For 7 crystals that contain aluminium, product of resistivity and mean free path, c-axis Drude plasma energy and density as calculated with r2SCAN using the unnamed plane-wave code.

<table>
<tr><th>crystal</th><th>structure</th><th>resistivity × mean free path (×10⁻¹⁶ Ω m²)</th><th>c-axis Drude plasma energy (eV)</th><th>density (g/cm³)</th></tr>
<tr><td>Al3PN2</td><td>P3m1</td><td>72.271</td><td>1.387</td><td>2.9</td></tr>
<tr><td>Ta2AlRu3</td><td>P4/mmm</td><td>12.345</td><td>1.451</td><td>12.8</td></tr>
<tr><td>Nb3AlRu2</td><td>P4/mmm</td><td>12.090</td><td>2.463</td><td>8.6</td></tr>
<tr><td>TiTaAlW</td><td>P4mm</td><td>18.513</td><td>2.808</td><td>11.1</td></tr>
<tr><td>TiAl</td><td>P-6m2</td><td>10.030</td><td>3.168</td><td>3.7</td></tr>
<tr><td>TiAlC2</td><td>R-3m</td><td>8.680</td><td>4.572</td><td>4.1</td></tr>
<tr><td>TaAlRhRu</td><td>P4mm</td><td>10.597</td><td>5.240</td><td>11.8</td></tr>
</table>

Al3PN2 has the largest product of resistivity and mean free path (72.271 ×10⁻¹⁶ Ω m²), and TiAlC2 has the smallest product of resistivity and mean free path (8.680 ×10⁻¹⁶ Ω m²). Where product of resistivity and mean free path is larger, c-axis Drude plasma energy is mostly lower. TiTaAlW and Ta2AlRu3 go against this. TiTaAlW has the larger product of resistivity and mean free path (18.513 ×10⁻¹⁶ Ω m² against 12.345 ×10⁻¹⁶ Ω m²) but a higher c-axis Drude plasma energy (2.808 eV against 1.451 eV).